**Formation energy, elastic constant C12 and elastic constant C11 for a set of crystals of space group R3m**

The table below gives calculated values of the formation energy, elastic constant C12 and elastic constant C11 for 13 crystals of space group R3m. All calculations used PBEsol as implemented in the unnamed code.

```json
[
  {"crystal": "HfMoC", "formation energy (eV/atom)": -0.43, "C12 (GPa)": 114.37, "C11 (GPa)": 336.4},
  {"crystal": "ZrVC", "formation energy (eV/atom)": -0.48, "C12 (GPa)": 110.20, "C11 (GPa)": 296.3},
  {"crystal": "WMoGe", "formation energy (eV/atom)": 0.25, "C12 (GPa)": 139.66, "C11 (GPa)": 276.9},
  {"crystal": "Ti2CoCuSb2", "formation energy (eV/atom)": -0.36, "C12 (GPa)": 97.06, "C11 (GPa)": 204.2},
  {"crystal": "CdCu3SiSnO8", "formation energy (eV/atom)": -1.20, "C12 (GPa)": 133.16, "C11 (GPa)": 193.0},
  {"crystal": "Ga2In3As3P2", "formation energy (eV/atom)": -0.22, "C12 (GPa)": 41.05, "C11 (GPa)": 111.0},
  {"crystal": "Ga2In5As7", "formation energy (eV/atom)": -0.21, "C12 (GPa)": 38.50, "C11 (GPa)": 100.2},
  {"crystal": "ZnHgSeS", "formation energy (eV/atom)": -0.45, "C12 (GPa)": 46.91, "C11 (GPa)": 94.1},
  {"crystal": "Zn5Te4Se", "formation energy (eV/atom)": -0.44, "C12 (GPa)": 35.72, "C11 (GPa)": 90.6},
  {"crystal": "MgZnSe2", "formation energy (eV/atom)": -0.92, "C12 (GPa)": 40.34, "C11 (GPa)": 87.0},
  {"crystal": "Sn4Te3Se", "formation energy (eV/atom)": -0.31, "C12 (GPa)": 18.63, "C11 (GPa)": 73.9},
  {"crystal": "Tl3BiSe3", "formation energy (eV/atom)": -0.31, "C12 (GPa)": 13.60, "C11 (GPa)": 38.5},
  {"crystal": "LiCSN", "formation energy (eV/atom)": -0.34, "C12 (GPa)": 10.92, "C11 (GPa)": 17.0}
]
```

At 0.25 eV/atom, the formation energy of WMoGe is the highest in the table. That of CdCu3SiSnO8, -1.20 eV/atom, is the lowest. No clear relation between elastic constant C12 and formation energy is apparent in this table.